Quantum ESPRESSO calculations with rev-vdW-DF2 gave the elastic constant C13 and elastic constant C44 of the 6 crystals that contain lead in the table.

| crystal | structure | C13 (GPa) | C44 (GPa) |
|---|---|---|---|
| MgPbO2 | P4mm | 13 | 1.54 |
| PbIBr | P3m1 | 9 | 6.45 |
| PbSe | P6_3mc | 14 | 11.34 |
| PbO | P4/nmm | 15 | 16.34 |
| SnPbO2 | P4mm | 16 | 21.99 |
| SnPb3O6 | R3 | 41 | 25.96 |

The elastic constant C13 is highest for SnPb3O6 (41 GPa) and lowest for PbIBr (9 GPa). In this table, a higher elastic constant C13 usually comes with a higher elastic constant C44. The tendency fails for MgPbO2 compared with PbIBr. Its elastic constant C13 is higher (13 GPa against 9 GPa), but its elastic constant C44 is lower (1.54 GPa against 6.45 GPa).